## Table of band gap on the k-point mesh and maximum atomic spin moment for crystals that contain rubidium

For 7 crystals that contain rubidium, band gap on the k-point mesh and maximum atomic spin moment were calculated with r2SCAN using VASP and are tabulated below. Geometries come from a prior relaxation with PBE+U. Gaps under 0.1 eV are given as zero. The mean atomic mass column comes from the formula alone.

| crystal | structure | mean atomic mass (u) | gap on the k-point mesh (eV) | max. spin moment of an atom (μB) |
|---|---|---|---|---|
| Rb3VO3 | P2_1/c | 50.76 | 0.4 | 1.65 |
| Rb2HfNi3F12 | R-3m | 41.86 | 2.8 | 1.77 |
| Rb2VTlF6 | P-1 | 54.02 | 1.1 | 1.85 |
| Rb2KMnO3 | C2/m | 44.71 | 0.8 | 3.53 |
| RbFeF4 | Pmmn | 36.22 | 2.3 | 4.25 |
| Rb2MnO2 | Pbcn | 51.57 | 1.2 | 4.33 |
| RbK2Mn3F9 | P6_3/mmc | 33.30 | 3.4 | 4.59 |

As the band gap on the k-point mesh rises, the mean atomic mass mostly falls. The trend does not hold for Rb2VTlF6 and Rb3VO3. Rb2VTlF6 has the larger band gap on the k-point mesh, 1.1 eV against 0.4 eV, but its mean atomic mass is higher, 54.02 u against 50.76 u. Of all entries, RbK2Mn3F9 has the largest band gap on the k-point mesh and Rb3VO3 the smallest band gap on the k-point mesh, at 3.4 eV and 0.4 eV. Whether all of these crystals can be made does not follow from the calculations. Some are known only on paper.